I calculated the maximum shift of a host atom, outward shift of the neighbours and gap between filled and empty levels of 8 sulfur vacancies in crystals that contain sulfur with PBE+D3 in CP2K 2026.2. The results are in the table.

```json
[
  {"crystal": "SiSnSe2S2", "crystal structure": "Pm", "defect": "S vacancy (next to 2 Si and 1 Sn), cell of 23 atoms", "max. shift of a host atom (Å)": 1.36, "mean outward shift of neighbours (Å)": -0.09, "gap between filled and empty levels (eV)": 0.3},
  {"crystal": "Sn4SeS7", "crystal structure": "Pm", "defect": "S vacancy (site 7 of 7), cell of 23 atoms", "max. shift of a host atom (Å)": 0.69, "mean outward shift of neighbours (Å)": 0.03, "gap between filled and empty levels (eV)": 0.3},
  {"crystal": "Sn4Se3S5", "crystal structure": "Pm", "defect": "S vacancy (site 5 of 5), cell of 23 atoms", "max. shift of a host atom (Å)": 0.65, "mean outward shift of neighbours (Å)": 0.03, "gap between filled and empty levels (eV)": 0.3},
  {"crystal": "GeSeS", "crystal structure": "P3m1", "defect": "S vacancy (site 2 of 2), cell of 23 atoms", "max. shift of a host atom (Å)": 0.29, "mean outward shift of neighbours (Å)": 0.10, "gap between filled and empty levels (eV)": 0.0},
  {"crystal": "Al2SeS", "crystal structure": "P-6m2", "defect": "S vacancy, +1.5% biaxial strain in the (0001) plane, cell of 31 atoms", "max. shift of a host atom (Å)": 0.14, "mean outward shift of neighbours (Å)": -0.14, "gap between filled and empty levels (eV)": 0.7},
  {"crystal": "Al4TeSe2S", "crystal structure": "P3m1", "defect": "S vacancy, cell of 31 atoms", "max. shift of a host atom (Å)": 0.13, "mean outward shift of neighbours (Å)": -0.13, "gap between filled and empty levels (eV)": 0.4},
  {"crystal": "MgS", "crystal structure": "rock salt", "defect": "S vacancy, cell of 31 atoms", "max. shift of a host atom (Å)": 0.08, "mean outward shift of neighbours (Å)": -0.08, "gap between filled and empty levels (eV)": 1.4},
  {"crystal": "La2SO2", "crystal structure": "P-3m1", "defect": "S vacancy, cell of 29 atoms", "max. shift of a host atom (Å)": 0.02, "mean outward shift of neighbours (Å)": -0.01, "gap between filled and empty levels (eV)": 0.4}
]
```

The outward shift of the neighbours is largest for the S vacancy in GeSeS (0.10 Å) and smallest for the S vacancy in Al2SeS (-0.14 Å). As a tendency, a larger gap between filled and empty levels goes with a smaller outward shift of the neighbours. Compare the S vacancy in MgS with the S vacancy in Al4TeSe2S: gap between filled and empty levels 1.4 eV against 0.4 eV, outward shift of the neighbours -0.08 Å against -0.13 Å. The gap between filled and empty levels of the S vacancy in MgS is larger, and still its outward shift of the neighbours is larger.